**Results for crystals that contain phosphorus: density and volume per atom**

Below are calculated values for 11 crystals that contain phosphorus. The table gives the density and volume per atom, computed with r2SCAN+rVV10 in VASP. The calculations do not give the mean atomic mass. It is derived from the formula of each crystal.

```json
[
  {"crystal": "BP", "structure": "NiAs type", "mean atomic mass (u)": 21, "density (g/cm³)": 3.4, "volume per atom (Å³)": 10.3},
  {"crystal": "PH4Br", "structure": "F-43m", "mean atomic mass (u)": 19, "density (g/cm³)": 3.1, "volume per atom (Å³)": 10.4},
  {"crystal": "NbP", "structure": "Cmcm", "mean atomic mass (u)": 62, "density (g/cm³)": 6.7, "volume per atom (Å³)": 15.3},
  {"crystal": "Zn2AsP3", "structure": "P-6m2", "mean atomic mass (u)": 50, "density (g/cm³)": 4.9, "volume per atom (Å³)": 16.9},
  {"crystal": "Al2SbP3", "structure": "P-3m1", "mean atomic mass (u)": 45, "density (g/cm³)": 4.2, "volume per atom (Å³)": 17.9},
  {"crystal": "Ga2SbP3", "structure": "P-6m2", "mean atomic mass (u)": 59, "density (g/cm³)": 5.3, "volume per atom (Å³)": 18.4},
  {"crystal": "AlGa2P3", "structure": "Cmmm", "mean atomic mass (u)": 43, "density (g/cm³)": 3.8, "volume per atom (Å³)": 19.1},
  {"crystal": "GaP", "structure": "zinc blende", "mean atomic mass (u)": 50, "density (g/cm³)": 4.2, "volume per atom (Å³)": 20.1},
  {"crystal": "InP", "structure": "rock salt", "mean atomic mass (u)": 73, "density (g/cm³)": 5.9, "volume per atom (Å³)": 20.5},
  {"crystal": "Be2Sb3P", "structure": "P-6m2", "mean atomic mass (u)": 69, "density (g/cm³)": 5.4, "volume per atom (Å³)": 21.3},
  {"crystal": "BePb2P2", "structure": "R-3m", "mean atomic mass (u)": 97, "density (g/cm³)": 6.9, "volume per atom (Å³)": 23.3}
]
```

The largest volume per atom belongs to BePb2P2, at 23.3 Å³. The smallest belongs to BP, at 10.3 Å³. In general, a higher mean atomic mass goes with a larger volume per atom. An exception to the trend: NbP has a higher mean atomic mass than AlGa2P3 (62 u against 43 u), but a smaller volume per atom (15.3 Å³ against 19.1 Å³).